The table below lists the longitudinal speed of sound, minimum optical phonon frequency and volume per atom of 8 crystals that contain manganese, all calculated with MACE-MPA-0 in MACE 0.3.16.

| crystal | longitudinal speed of sound (km/s) | min. optical phonon at Γ (cm⁻¹) | volume per atom (Å³) |
|---|---|---|---|
| VMnC2 (P-6m2) | 8.15 | 196.57 | 8.666 |
| MnMoN2 (P-6m2) | 7.82 | 184.50 | 9.216 |
| MnNi5 (Cmmm) | 5.97 | 159.28 | 11.260 |
| MnNi4Cu3 (I4/mmm) | 5.51 | 103.44 | 11.704 |
| MnCo3Pd2Pt2 (Pmmm) | 4.71 | 87.15 | 13.720 |
| Mn2NiPdSb2 (R3m) | 4.36 | 68.96 | 18.738 |
| Mn2Fe3Ni4Pt (P4mm) | 5.02 | 56.75 | 12.372 |
| MnFe3NiPt3 (P2/m) | 4.87 | 42.93 | 13.690 |

Crystals with a higher minimum optical phonon frequency tend to have a higher longitudinal speed of sound as well, though there are exceptions. Exceptions exist. Take MnCo3Pd2Pt2: its minimum optical phonon frequency, 87.15 cm⁻¹, is higher than that of Mn2Fe3Ni4Pt, 56.75 cm⁻¹. Yet its longitudinal speed of sound, 4.71 km/s, is lower than that of Mn2Fe3Ni4Pt, 5.02 km/s. Mn2NiPdSb2 also breaks the pattern relative to MnFe3NiPt3. With 68.96 cm⁻¹, its minimum optical phonon frequency is higher than the 42.93 cm⁻¹ of MnFe3NiPt3, while its longitudinal speed of sound is lower, at 4.36 km/s compared with 4.87 km/s. The 3 crystals that contain platinum have a mean minimum optical phonon frequency of 62.28 cm⁻¹. The rest average 142.55 cm⁻¹.